**Table of densities for crystals of space group P4/mmm that contain fluorine**

For 11 crystals of space group P4/mmm that contain fluorine, I calculated the densities with PBE in VASP, and the results are in the table below. Keep in mind that the mean atomic mass comes from the formula, not from the calculations.

```
crystal  density (g/cm³)  mean atomic mass (u)
W2IF               12.23                128.39
YTe2F               3.86                 90.78
LaY4F               4.72                 85.59
BaAgF3              3.96                 60.44
TaF3                5.53                 59.49
HfCl4F              4.24                 56.55
Zn3F                5.69                 53.78
Y2Si2F              4.10                 50.60
AlOsF4              6.25                 48.87
CuF                 6.40                 41.27
MgTiF4              3.82                 24.69
```

The mean atomic mass and the density don't seem to be related in any clear way here. W2IF has the highest density in the table, at 12.23 g/cm³, and MgTiF4 the lowest, at 3.82 g/cm³.